# Computed values of minimum direct gap and ionisation energy for films with (11-20) faces

The table lists the minimum direct gap and ionisation energy of 11 films with (11-20) faces, as calculated with revPBE+D3(BJ) in VASP. Before these calculations, the structures were relaxed with PBE.

```
crystal,crystal structure,film,minimum direct gap (eV),ionisation energy (eV)
MgCdSeS(11-20),R3m,8.4 Å,2.3,6.1
Cd2SeS(11-20),P3m1,8.6 Å,1.8,5.9
Zn2SeS(11-20),R3m,5.9 Å,2.2,5.8
AlInAs2(11-20),R3m,8.4 Å,1.3,5.1
AlGaInAs3(11-20),P3m1,6.3 Å,0.7,5.0
AlBAs2(11-20),R3m,9.3 Å,0.9,4.8
In2SbP(11-20),R3m,8.9 Å,0.9,4.8
GaIn2SbAs2(11-20),P3m1,8.8 Å,0.8,4.7
AlGaCu2O4(11-20),P-3m1,7.4 Å,0.9,4.6
Ge3Sn(11-20),R3m,"8.5 Å, H-capped",0.7,4.4
CaAl2Ge2(11-20),P-3m1,8.4 Å,0.6,3.8
```

The largest minimum direct gap in the table belongs to MgCdSeS(11-20), at 2.3 eV, and the smallest to CaAl2Ge2(11-20), at 0.6 eV. As a general tendency, the minimum direct gap is larger where the ionisation energy is higher. The tendency does not hold for every pair. For AlGaInAs3(11-20), the ionisation energy is higher than for AlGaCu2O4(11-20) (5.0 eV and 4.6 eV), but the minimum direct gap is smaller (0.7 eV and 0.9 eV). Among the crystals listed, 3 contain sulfur. Their mean minimum direct gap is 2.1 eV, compared with 0.8 eV for the rest.